**Crystals that contain oxygen: effective electron mass and band gap**

Listed are 8 crystals that contain oxygen together with their effective electron mass and band gap. The values were calculated in CP2K 2026.2 with revPBE+D3(BJ). The crystal structures had been relaxed with PBE before these calculations were performed. The mean atomic mass in the table is not a result of the calculations but follows directly from the chemical formula.

| crystal | electron mass (mₑ) | band gap (eV) | mean atomic mass (u) |
|---|---|---|---|
| NaHO (Cmcm) | 0.52 | 3.03 | 13.3 |
| Cu2PbO2 (C2/c) | 0.43 | 0.61 | 73.3 |
| Mg5ZnO6 (C2/m) | 0.33 | 3.53 | 23.6 |
| CaZn3O4 (Pm) | 0.23 | 1.41 | 37.5 |
| AlAsO4 (P3_121) | 0.58 | 3.97 | 27.7 |
| SiGeCO6 (P2) | 0.69 | 4.32 | 23.2 |
| GaInCdO4 (Imma) | 0.17 | 1.09 | 51.6 |
| GeC2O6 (C222) | 0.74 | 4.03 | 21.4 |

A tendency can be seen for the band gap to be larger in those crystals whose effective electron mass is larger. Cu2PbO2 and CaZn3O4 illustrate that the relation is not strict: Cu2PbO2 has the larger effective electron mass of the two (0.43 mₑ against 0.23 mₑ), yet the smaller band gap (0.61 eV against 1.41 eV). At the upper end of the effective electron mass values stands GeC2O6, with 0.74 mₑ. At the lower end stands GaInCdO4, with 0.17 mₑ.

With revPBE+D3(BJ), calculated band gaps tend to fall below measured values.